Using SIESTA 5.4.2 at the vdW-DF-cx level, I obtained the density, minimum direct gap and volume per atom for 11 crystals that contain oxygen, as tabulated below.

| crystal | structure | density (g/cm³) | minimum direct gap (eV) | volume per atom (Å³) |
|---|---|---|---|---|
| SnO2 | P6_222 | 3.698 | 1.64 | 22.56 |
| Ca3SeO2 | I4/mmm | 3.487 | 2.41 | 18.35 |
| MgSn3O4 | P4mm | 5.279 | 1.78 | 17.48 |
| CrWO6 | Amm2 | 5.140 | 1.78 | 13.40 |
| ZnGeO2 | P4/nmm | 5.472 | 1.72 | 12.90 |
| Ta2O5 | C2/c | 8.826 | 3.29 | 11.88 |
| Ca2TaAlO6 | P4/mmm | 5.498 | 2.17 | 11.60 |
| ZrHf3O8 | I-42m | 9.419 | 4.37 | 11.09 |
| TiO2 | Pbcn | 4.329 | 2.70 | 10.21 |
| CaH12Br2O6 | P321 | 2.391 | 4.37 | 10.18 |
| AlCuO2 | R-3m | 5.055 | 2.68 | 10.06 |

I find a similar volume per atom for TiO2 and CaH12Br2O6, 10.21 Å³ against 10.18 Å³, while the minimum direct gap separates them clearly, 2.70 eV against 4.37 eV. In general, the minimum direct gap is smaller where the volume per atom is larger, although the trend is not strict. An exception: Ca3SeO2 has a larger volume per atom than ZnGeO2 (18.35 Å³ against 12.90 Å³), yet its minimum direct gap of 2.41 eV is larger than the 1.72 eV of ZnGeO2. Likewise, the volume per atom of ZrHf3O8 (11.09 Å³) is larger than that of AlCuO2 (10.06 Å³), while the minimum direct gap of ZrHf3O8 (4.37 eV) is larger than that of AlCuO2 (2.68 eV).